Table of formation energy, Poisson's ratio, transverse speed of sound and mean nearest-neighbour distance for crystals of space group Imm2 that contain sulfur

Scope: 10 crystals of space group Imm2 that contain sulfur. Quantities: formation energy, Poisson's ratio, transverse speed of sound and mean nearest-neighbour distance. Method: SevenNet-l3i5, run in SevenNet.

| crystal | formation energy (eV/atom) | Poisson's ratio | transverse speed of sound (km/s) | mean nearest-neighbour distance (Å) |
|---|---|---|---|---|
| MoSnTe2S2 | -0.37 | 0.32 | 1.1 | 2.5625 |
| Mg5TeSe2S2 | -1.22 | 0.33 | 2.4 | 2.5378 |
| Zn5TeSe2S2 | -0.68 | 0.33 | 2.2 | 2.4283 |
| Mg3Se2S | -1.30 | 0.34 | 2.5 | 2.5118 |
| Mg2Hg3S5 | -0.63 | 0.35 | 1.7 | 2.5091 |
| Cd7Te2Se2S3 | -0.57 | 0.36 | 1.6 | 2.6457 |
| ZnCdHgS3 | -0.52 | 0.36 | 1.8 | 2.4780 |
| Hg5TeSe2S2 | -0.16 | 0.36 | 1.3 | 2.6573 |
| CdHg4S5 | -0.24 | 0.37 | 1.5 | 2.5891 |
| AlW2Mo2S8 | -0.79 | 0.37 | 2.0 | 2.3321 |

The transverse speed of sound and the formation energy tend to move in opposite directions. Where the transverse speed of sound is higher, the formation energy is mostly lower. Compare Zn5TeSe2S2 and AlW2Mo2S8. The transverse speed of sound is 2.2 km/s for Zn5TeSe2S2 and 2.0 km/s for AlW2Mo2S8, and the formation energy is -0.68 eV/atom for Zn5TeSe2S2 and -0.79 eV/atom for AlW2Mo2S8. The crystal with the higher transverse speed of sound thus has the higher formation energy, against the tendency. The transverse speed of sound ranges from 1.1 km/s for MoSnTe2S2 to 2.5 km/s for Mg3Se2S.